# Band gap and formation energy of crystals of space group P-62c

The table lists the band gap and formation energy of 11 crystals of space group P-62c, calculated with r2SCAN in the unnamed code.

| crystal | band gap (eV) | formation energy (eV/atom) |
|---|---|---|
| BaScBO3F2 | 5.61 | -3.5722 |
| BaBe3O4 | 4.80 | -2.9453 |
| SrBe3O4 | 4.65 | -2.9911 |
| CaBe3O4 | 4.44 | -2.9615 |
| BaInBO3F2 | 4.41 | -2.9326 |
| BaSrH3Se6N | 0.26 | -0.5759 |
| Ta2NbC3 | 0.00 | -0.2015 |
| Ta2NbN3 | 0.00 | -1.3500 |
| Ca3Ag3AsP2 | 0.00 | -0.8818 |
| HfTi2Te3 | 0.00 | -0.7226 |
| Mo3As2P | 0.00 | -0.4030 |

The band gap tends to fall as the formation energy rises across the table. BaSrH3Se6N and Ta2NbN3 are one exception to this tendency: BaSrH3Se6N has the higher formation energy (-0.5759 eV/atom against -1.3500 eV/atom), yet its band gap is larger (0.26 eV against 0.00 eV). The mean band gap is 4.78 eV for the 5 crystals that contain oxygen and 0.04 eV for the others.